## Minimum direct gap, electron affinity and ionisation energy of films with (11-20) faces that contain phosphorus: calculated values

The table below gives the minimum direct gap, electron affinity and ionisation energy of 16 films with (11-20) faces that contain phosphorus, calculated with PBEsol in VASP. Before these calculations, the structures were relaxed with PBE.

| crystal | crystal structure | film | minimum direct gap (eV) | electron affinity (eV) | ionisation energy (eV) |
|---|---|---|---|---|---|
| ZnSnAsP(11-20) | R3m | 8.3 Å | 0.40 | 4.6 | 4.932 |
| BP(11-20) | R-3m | 8.1 Å | 0.43 | 5.1 | 5.374 |
| ZnGeAsP(11-20) | R3m | 8.0 Å | 0.49 | 4.7 | 4.960 |
| ZnSiAsP(11-20) | R3m | 3.9 Å | 0.61 | 4.4 | 4.905 |
| In2BSb2P(11-20) | P3m1 | 8.4 Å | 0.63 | 4.3 | 4.596 |
| InBP2(11-20) | R3m | 7.4 Å | 0.75 | 4.5 | 5.026 |
| AlIn4P5(11-20) | R3m | 6.2 Å | 0.80 | 4.7 | 5.362 |
| B2PN(11-20) | P3m1 | 8.7 Å | 0.94 | 4.0 | 4.747 |
| Al2PN(11-20) | R3m | 7.0 Å | 1.31 | 4.0 | 5.310 |
| InP(11-20) | wurtzite | 8.4 Å | 1.41 | 4.0 | 5.403 |
| Al2In3P5(11-20) | R3m | 8.2 Å | 1.58 | 4.1 | 5.486 |
| Al2Ga3P5(11-20) | R3m | 7.8 Å | 1.59 | 4.3 | 5.548 |
| Al2GaIn2P5(11-20) | R3m | 8.0 Å | 1.62 | 4.1 | 5.481 |
| AlBPN(11-20) | P3m1 | 6.3 Å | 1.84 | 3.5 | 5.319 |
| Ga2AsP(11-20) | P3m1 | 4.0 Å | 1.86 | 3.8 | 5.661 |
| AlInAsP(11-20) | R3m | 4.1 Å | 1.93 | 3.7 | 5.599 |

Crystals with a larger minimum direct gap tend, on the whole, to have a higher ionisation energy as well. This does not hold for B2PN(11-20) and BP(11-20). The minimum direct gap of B2PN(11-20) is larger, at 0.94 eV against 0.43 eV, but its ionisation energy is lower, at 4.747 eV against 5.374 eV. In the table, Ga2AsP(11-20) has the highest ionisation energy and In2BSb2P(11-20) the lowest ionisation energy, with values of 5.661 eV and 4.596 eV respectively. Taking separately the 3 crystals that contain gallium, I find a mean ionisation energy of 5.563 eV, compared with 5.155 eV for the other crystals.